# Table of formation energy, mean nearest-neighbour distance, Drude plasma energy and density across crystals of space group Imm2

For 8 crystals of space group Imm2 we calculated the formation energy, mean nearest-neighbour distance, Drude plasma energy and density with PBE, using VASP 6.6.1. The results are collected in the table below.

| crystal | formation energy (eV/atom) | mean nearest-neighbour distance (Å) | Drude plasma energy (eV) | density (g/cm³) |
|---|---|---|---|---|
| Zr3Ti | 0.041 | 3.07 | 3.61 | 6.1 |
| HfTi3 | 0.034 | 2.92 | 3.67 | 7.2 |
| CoTc3 | 0.028 | 2.61 | 5.93 | 10.9 |
| RhRu3 | 0.011 | 2.65 | 7.41 | 12.2 |
| Co3Ir | 0.006 | 2.53 | 4.93 | 12.8 |
| Zr3Hf | 0.000 | 3.17 | 3.85 | 8.1 |
| TiTaWC3 | -0.530 | 2.18 | 6.46 | 11.7 |
| Hf2NbCN2 | -1.351 | 2.24 | 6.45 | 11.6 |

Of the crystals listed, RhRu3 has the highest Drude plasma energy (7.41 eV) and Zr3Ti has the lowest Drude plasma energy (3.61 eV). In most rows, a higher density is paired with a higher Drude plasma energy. Treat this as a tendency, not a rule. A counterexample: Co3Ir (density 12.8 g/cm³, Drude plasma energy 4.93 eV) and TiTaWC3 (density 11.7 g/cm³, Drude plasma energy 6.46 eV). The density of Co3Ir is higher, yet its Drude plasma energy is lower.